### Change in volume per atom and distance to the site's neighbours across point defects in crystals that contain boron

I ran 16 point defects in crystals that contain boron through VASP at the PBE level. The table gives their change in volume per atom and distance to the site's neighbours.

| crystal | crystal structure | defect | change in volume (%) | mean distance to neighbours (Å) |
|---|---|---|---|---|
| NiB | Cmcm | 25% Cu | 3.1 | 2.214 |
| GaB4P5 | Cm | Te-doped, cell of 30 atoms | 3.1 | 2.282 |
| BN | I-4m2 | S-doped, −2% biaxial strain in the (001) plane, cell of 32 atoms | 2.8 | 1.787 |
| B2Te5 | I4/m | Ge-doped, cell of 28 atoms | 2.7 | 2.699 |
| AlBSb2 | P-4m2 | 12.5% Zn | 2.3 | 2.658 |
| MgAl3B8 | P6/mmm | In-doped, cell of 48 atoms | 1.4 | 2.563 |
| AlGaBAs3 | P3m1 | Hg-doped, cell of 36 atoms | 0.8 | 2.572 |
| B13C2 | R-3m | P-doped, cell of 30 atoms | 0.8 | 1.725 |
| GaB2P3 | I-4m2 | Ge-doped, cell of 30 atoms | 0.6 | 2.092 |
| B6PN5 | Cm | C-doped, cell of 36 atoms | 0.2 | 1.597 |
| CeB6 | Pm-3m | Nd-doped, cell of 28 atoms | 0.1 | 3.024 |
| Co2B | I4/mcm | 25% C | -0.7 | 2.106 |
| InBBiAs | R3m | 14.3% Se | -0.9 | 2.362 |
| LiBC5 | Amm2 | 16.7% Ni | -1.6 | 2.393 |
| CrWB8 | C2/m | 12.5% C | -1.6 | 1.750 |
| Pt2B | P6_3/mmc | 25% Ir | -2.2 | 2.178 |

The distance to the site's neighbours is almost equal for NiB with 25% Cu (2.214 Å) and Pt2B with 25% Ir (2.178 Å). The change in volume per atom is not. It is 3.1 % for NiB with 25% Cu and -2.2 % for Pt2B with 25% Ir. Sorting by distance to the site's neighbours doesn't put the changes in volume per atom in any clear order.